Calculations with rev-vdW-DF2 in VASP supply the change in volume per atom and distance to the site's neighbours of the 8 point defects in crystals that contain sulfur shown below.

```
crystal     crystal structure                      defect  change in volume (%)  mean distance to neighbours (Å)
AlPS4                    I222                       25% I                  14.3                           2.8593
VWTe2S2                 P-6m2  Sb-doped, cell of 24 atoms                   5.5                           2.6445
Ge2SeS                 P2_1/m                      25% Sb                   1.2                           2.8127
ZrSnSe2S2                P3m1                      25% Cl                  −0.4                           2.6802
ZrSnSeS3                 P3m1   P-doped, cell of 24 atoms                  −1.9                           2.5888
SnSb2Te2S2                R3m  As-doped, cell of 28 atoms                  −2.1                           2.7602
CrMoSe2S2                P3m1                       25% P                  −2.6                           2.4051
GaS                      R-3m                       25% C                  −6.4                           2.2069
```

Of the crystals in the table, AlPS4 with 25% I has the largest change in volume per atom, at 14.3 %, and GaS with 25% C the smallest, at −6.4 %. Crystals with a larger change in volume per atom tend, on the whole, to have a larger distance to the site's neighbours as well. Compare Sb-doped VWTe2S2 and As-doped SnSb2Te2S2: the change in volume per atom is larger for Sb-doped VWTe2S2 (5.5 % against −2.1 %), whereas the distance to the site's neighbours of Sb-doped VWTe2S2 is smaller (2.6445 Å against 2.7602 Å). This does not follow the tendency.